Table 1 gives calculated values of band gaps for 10 crystals of space group Cm. The calculations used HSE06@PBE and were run in GPAW. The crystal structures were relaxed beforehand with r2SCAN. The mean atomic mass is not a calculated result. It follows directly from the chemical formula.

| crystal | band gap (eV) | mean atomic mass (u) |
|---|---|---|
| Si4GeSn2PbO16 | 3.40 | 37 |
| MgZnSi2O6 | 3.76 | 24 |
| Cs4Te5Se | 1.09 | 125 |
| Si10GeSn | 1.01 | 39 |
| AlGa2Sb3 | 0.80 | 89 |
| Mg3Zn4Cd2Se9 | 2.27 | 71 |
| Zn5SeS4 | 2.97 | 53 |
| In4BrCl3 | 1.68 | 81 |
| Zn2Cd3HgSe6 | 1.17 | 95 |
| Al2InBN4 | 3.28 | 29 |

Across the table, the band gap is largest for MgZnSi2O6 and smallest for AlGa2Sb3. The two values are 3.76 eV and 0.80 eV. In most cases, a larger band gap goes with a lower mean atomic mass. The trend does not hold for In4BrCl3 relative to Si10GeSn. The band gap is larger for In4BrCl3 (1.68 eV) than for Si10GeSn (1.01 eV). The mean atomic mass of In4BrCl3 (81 u) is nonetheless higher than that of Si10GeSn (39 u). A further exception is Cs4Te5Se, which has a larger band gap than AlGa2Sb3 (1.09 eV against 0.80 eV). Its mean atomic mass, however, is higher, at 125 u against 89 u.